# Table of band gap, elastic constant C44 and Fermi velocity for crystals of three elements

The table lists band gap, elastic constant C44 and Fermi velocity for 12 crystals of three elements, all calculated at the rev-vdW-DF2 level with CP2K 2026.2.

| crystal | band gap (eV) | C44 (GPa) | mean Fermi velocity (×10⁵ m/s) |
|---|---|---|---|
| TiMoN2 (P4/mmm) | 0.0 | 92.05 | 5.4 |
| ZnIn2Ag (Heusler) | 0.0 | 5.12 | 14.0 |
| Cd2TeS (P4/mmm) | 0.0 | 22.49 | 5.0 |
| TaNbW2 (F-43m) | 0.0 | 65.65 | 6.9 |
| Cd2TeSe (P4/mmm) | 0.0 | 19.26 | 4.5 |
| TaCdSe2 (P-6m2) | 0.0 | 5.25 | 4.1 |
| HfTaGe2 (P4/mmm) | 0.0 | 31.24 | 5.0 |
| Sc2ZnPd (Heusler) | 0.0 | 49.06 | 4.4 |
| Li2AlAg (F-43m) | 0.0 | 48.39 | 9.9 |
| LiIn2Ir (Heusler) | 0.0 | 66.60 | 8.7 |
| HfTaC2 (P4/mmm) | 0.0 | 196.90 | 8.2 |
| Mg2ZnAg (Heusler) | 0.0 | 47.12 | 12.9 |

Of all entries, HfTaC2 has the highest elastic constant C44 (196.90 GPa) and ZnIn2Ag the lowest (5.12 GPa). For these entries, elastic constant C44 and Fermi velocity appear unrelated.

Splitting the table, the 3 crystals that contain cadmium give a mean elastic constant C44 of 15.67 GPa, and the remaining ones 66.90 GPa. Sc2ZnPd and Li2AlAg have nearly the same elastic constant C44 (49.06 GPa and 48.39 GPa) but clearly different Fermi velocities: 4.4 ×10⁵ m/s and 9.9 ×10⁵ m/s.